### Results for films with (11-20) faces that contain nitrogen: mean nearest-neighbour distance, surface energy and minimum direct gap

For 13 films with (11-20) faces that contain nitrogen, the mean nearest-neighbour distance, surface energy and minimum direct gap were calculated with PBE, using the unnamed code, and are collected in the table below.

\begin{tabular}{lrrrrr}
\hline
crystal & crystal structure & film & mean nearest-neighbour distance (Å) & surface energy (J/m²) & minimum direct gap (eV) \\
\hline
BN(11-20) & wurtzite & 3.8 Å & 1.46 & 2.45 & 2.72 \\
AlN(11-20) & wurtzite & 4.7 Å & 1.83 & 2.29 & 2.03 \\
GaAlN2(11-20) & P3m1 & 9.5 Å & 1.88 & 1.90 & 2.22 \\
Al2InN3(11-20) & P3m1 & 9.8 Å & 1.91 & 1.46 & 1.13 \\
Y3In2N5(11-20) & R-3m & 3.4 Å & 2.15 & 1.41 & 0.77 \\
AlBN2(11-20) & P3m1 & 4.3 Å & 1.61 & 1.33 & 1.55 \\
GaInN2(11-20) & R3m & 8.5 Å & 1.98 & 1.24 & 0.61 \\
MgGeN2(11-20) & P3m1 & 9.7 Å & 1.87 & 1.01 & 0.76 \\
AlGaPN(11-20) & R3m & 3.5 Å & 1.90 & 0.39 & 0.92 \\
Ga2AsN(11-20) & R3m & 5.4 Å & 2.06 & 0.39 & 0.66 \\
Al5P3N2(11-20) & R3m & 3.6 Å & 2.07 & 0.31 & 2.08 \\
In5As4N(11-20) & R3m & 8.5 Å & 2.50 & 0.29 & 0.60 \\
Al2PN(11-20) & P3m1 & 15.7 Å & 2.00 & 0.07 & 0.53 \\
\hline
\end{tabular}

On the whole, the surface energy and the minimum direct gap rise together: where the surface energy is higher, the minimum direct gap is mostly larger too. Not every pair follows the tendency. Y3In2N5(11-20) has the higher surface energy (1.41 J/m², compared with 0.31 J/m² for Al5P3N2(11-20)), yet its minimum direct gap is smaller (0.77 eV, compared with 2.08 eV).